We calculated the density of states near the Fermi level and substitution energy of 8 point defects in crystals that contain sulfur. The method was PBE+D3(BJ), and the program was VASP. The results are in the table.

| crystal | crystal structure | defect | DOS within 0.4 eV of the Fermi level (states/eV per atom) | substitution energy (eV) |
|---|---|---|---|---|
| TaMoS4 | P-6m2 | Y-doped, cell of 24 atoms | 0.251 | 0.7 |
| VSbS4 | P-6m2 | Ge-doped, cell of 24 atoms | 0.538 | -0.3 |
| NbWSe2S2 | P3m1 | Cr-doped, cell of 24 atoms | 0.303 | 1.1 |
| TaWS4 | P-6m2 | I-doped, cell of 24 atoms | 0.254 | 0.6 |
| VWTe2S2 | P3m1 | Bi-doped, cell of 24 atoms | 0.372 | 0.8 |
| NbSbS4 | P3m1 | Zr-doped, cell of 24 atoms | 0.526 | -1.7 |
| Nb2SeS3 | P3m1 | Br-doped, cell of 24 atoms | 0.596 | -0.7 |
| Hf2Te2SeS | Cm | As-doped, cell of 24 atoms | 0.236 | 2.1 |

We saw a tendency in the table. Where the substitution energy was higher, the density of states near the Fermi level was mostly lower. Cr-doped NbWSe2S2 went against this. Its substitution energy was higher than that of Y-doped TaMoS4 (1.1 eV against 0.7 eV). Yet its density of states near the Fermi level was higher: 0.303 states/eV per atom against 0.251 states/eV per atom. The highest substitution energy belonged to As-doped Hf2Te2SeS. It came to 2.1 eV. The lowest belonged to Zr-doped NbSbS4, at -1.7 eV. The defect energies were for neutral defects, with atoms exchanged with the pure elements.